### Calculated outward shift of the neighbours and defect formation energy of point defects in crystals that contain arsenic

This table collects calculated outward shift of the neighbours and defect formation energy for 12 point defects in crystals that contain arsenic. The calculations were carried out in VASP with PBE.

```
crystal       crystal structure                                                       defect  mean outward shift of neighbours (Å)  defect formation energy (eV)
Al2InAs2P                  Imm2          Al vacancy (next to 2 As and 2 P), cell of 29 atoms                                 -0.08                           4.3
AlGa3AsP3                   R3m                   Ga vacancy (site 3 of 3), cell of 31 atoms                                 -0.04                           4.1
KMgAs                    P4/nmm                                 As vacancy, cell of 23 atoms                                 -0.02                           3.6
AlInSbAs                   Pmm2                                 Al vacancy, cell of 31 atoms                                 -0.29                           2.7
B5AsP2N2                     Cm                                 As vacancy, cell of 39 atoms                                 -0.07                           2.6
NaCuAs                 P6_3/mmc                                 As vacancy, cell of 23 atoms                                  0.35                           1.5
ZnGeAsN                    P3m1                          As-on-Ge antisite, cell of 36 atoms                                  0.08                           1.3
In4AsN3                   P-43m                          As-on-In antisite, cell of 32 atoms                                 -0.29                           0.7
Al2In3Sb3As2               Imm2  In-on-Al antisite (next to 2 As and 2 Sb), cell of 30 atoms                                  0.15                           0.2
Al4Sb2AsP                    Pm                           As-on-P antisite, cell of 32 atoms                                  0.07                           0.1
AlIn2SbAs2                 Imm2                          As-on-Sb antisite, cell of 30 atoms                                 -0.14                          -0.5
AlGaAsN                     R3m                                 As vacancy, cell of 27 atoms                                 -0.20                          -0.5
```

For these crystals, the outward shift of the neighbours and the defect formation energy seem to vary independently of each other. In these results the defects are neutral, and the energies correspond to atoms being exchanged with the pure elements.